### Computed change in volume per atom and substitution energy of point defects in crystals that contain molybdenum

Below are 10 point defects in crystals that contain molybdenum. Their change in volume per atom and substitution energy come from calculations with PBEsol, run in VASP.

| crystal | crystal structure | defect | change in volume (%) | substitution energy (eV) |
|---|---|---|---|---|
| WMoO6 | P4cc | P-doped, cell of 32 atoms | 5.825 | 5.7 |
| Mg2MoN2Cl | P-6m2 | Bi-doped, cell of 24 atoms | 5.510 | 2.3 |
| TiMoCN | P3m1 | Si-doped, cell of 32 atoms | 3.396 | 2.1 |
| WMo3N4 | P-3m1 | Ru-doped, cell of 32 atoms | -0.081 | 2.0 |
| AlMo3 | Pm-3n | Ga-doped, cell of 32 atoms | -0.060 | 0.2 |
| W2MoSi6 | C222 | Nb-doped, cell of 36 atoms | 0.604 | -0.3 |
| NbCuWMo | F-43m | Pd-doped, cell of 32 atoms | 0.573 | -0.6 |
| WMoSi4 | P2 | Nb-doped, cell of 36 atoms | 0.570 | -0.9 |
| TiMoN2 | P-3m1 | O-doped, cell of 36 atoms | 0.044 | -1.7 |
| W2MoN3 | P-6m2 | Ti-doped, cell of 24 atoms | -0.689 | -4.1 |

The substitution energy and the change in volume per atom tend to move together. A crystal with a higher substitution energy usually has a larger change in volume per atom as well. Ru-doped WMo3N4 and Pd-doped NbCuWMo go against this tendency. Ru-doped WMo3N4 has the higher substitution energy of the two (2.0 eV and -0.6 eV), but its change in volume per atom of -0.081 % is smaller than that of Pd-doped NbCuWMo, which is 0.573 %. For the substitution energy, the two ends of the range are P-doped WMoO6 and Ti-doped W2MoN3. P-doped WMoO6 sits at the top with 5.7 eV, and Ti-doped W2MoN3 sits at the bottom with -4.1 eV. These defect energies are for neutral defects. The atoms that are added or removed are exchanged with the pure elements.